Using the unnamed code with PBE, the substitution energy, change in volume per atom and distance to the site's neighbours were calculated for 11 germanium-doped crystals, and the table below gives the values.

| crystal | crystal structure | defect | substitution energy (eV) | change in volume (%) | mean distance to neighbours (Å) |
|---|---|---|---|---|---|
| Al3AsP2 | P3m1 | Ge-doped, cell of 24 atoms | 1.78 | 0.356 | 2.47 |
| Al3GaInAs5 | R3m | Ge-doped, cell of 40 atoms | 1.50 | 0.787 | 2.57 |
| Ga4Bi3Sb | I4mm | Ge-doped, cell of 32 atoms | 0.42 | -1.327 | 2.71 |
| Al2InSb3 | Cm | Ge-doped, cell of 24 atoms | 0.92 | 1.116 | 2.78 |
| AlGa2In2Sb5 | R3m | Ge-doped, cell of 40 atoms | 0.77 | 0.594 | 2.78 |
| InAg3 | Cu3Au type | Ge-doped, cell of 32 atoms | 0.54 | -0.308 | 2.97 |
| AlIn5As6 | Cm | Ge-doped, cell of 24 atoms | 1.27 | 0.238 | 2.62 |
| Ni2CuSn | Amm2 | Ge-doped, cell of 32 atoms | -0.06 | -1.405 | 2.61 |
| AlInBiAs | R3m | Ge-doped, cell of 28 atoms | 1.02 | 0.165 | 2.61 |
| Ga2SbAs | R3m | Ge-doped, cell of 28 atoms | 0.75 | -0.146 | 2.49 |
| Mg6BiSbAs2 | Fmm2 | Ge-doped, cell of 50 atoms | 1.30 | -0.081 | 2.67 |

The change in volume per atom spans from -1.405 % for Ge-doped Ni2CuSn up to 1.116 % for Ge-doped Al2InSb3. A tendency can be seen for the substitution energy to be higher in crystals whose change in volume per atom is larger. For Ge-doped AlGa2In2Sb5 and Ge-doped Mg6BiSbAs2 the tendency does not hold. With 0.594 %, the change in volume per atom of Ge-doped AlGa2In2Sb5 is larger than the -0.081 % of Ge-doped Mg6BiSbAs2, yet its substitution energy, 0.77 eV, is lower than 1.30 eV. The 6 crystals that contain aluminium have a mean change in volume per atom of 0.543 %, the others one of -0.653 %. Only neutral defects are treated. For their energies, atoms are exchanged with the pure elements.